# Band gap and effective electron mass of crystals that contain chlorine

We calculated the band gap and effective electron mass of 15 crystals that contain chlorine at the LDA level with Quantum ESPRESSO. The values are listed in the table below. All calculations used structures that had been relaxed beforehand with PBE+D3(BJ). The mean atomic mass listed in the table is not a calculated quantity but follows directly from the chemical formula.

| crystal | band gap (eV) | electron mass (mₑ) | mean atomic mass (u) |
|---|---|---|---|
| LaNbN2Cl2 (R3m) | 1.645 | 1.550 | 55.12 |
| Cs2CaH2Cl2 (P4/mmm) | 3.441 | 1.072 | 54.12 |
| ZrTi3N4Cl4 (Cmm2) | 0.746 | 0.393 | 36.05 |
| Zr2BrN2Cl (R3m) | 1.539 | 0.867 | 54.30 |
| HfTi3N4Cl4 (Cmm2) | 0.741 | 0.397 | 43.33 |
| ZrNCl (R-3m) | 1.700 | 0.868 | 46.89 |
| Li2CuBr2Cl (P3m1) | 2.073 | 0.345 | 45.45 |
| HfCdCl6 (R3) | 3.458 | 1.206 | 62.95 |
| Cu2ICl (P4mm) | 0.793 | 0.216 | 72.36 |
| Na2CuBr2Cl (P3m1) | 1.409 | 0.291 | 50.80 |
| ScTaCl8 (P2) | 1.973 | 2.538 | 50.95 |
| HfNCl (R-3m) | 2.108 | 0.972 | 75.98 |
| K2CaH2Cl2 (P4/mmm) | 3.160 | 0.801 | 27.31 |
| ZnCl2 (R-3m) | 3.885 | 0.344 | 45.43 |
| CdCl2 (R-3m) | 3.101 | 0.346 | 61.10 |

The values of band gap span the interval between 0.741 eV, for HfTi3N4Cl4, and 3.885 eV, for ZnCl2. For the crystals considered here, knowing the band gap gives little indication of the effective electron mass. A mean band gap of 1.413 eV is found for the 6 crystals that contain nitrogen, and a mean of 2.588 eV for all others.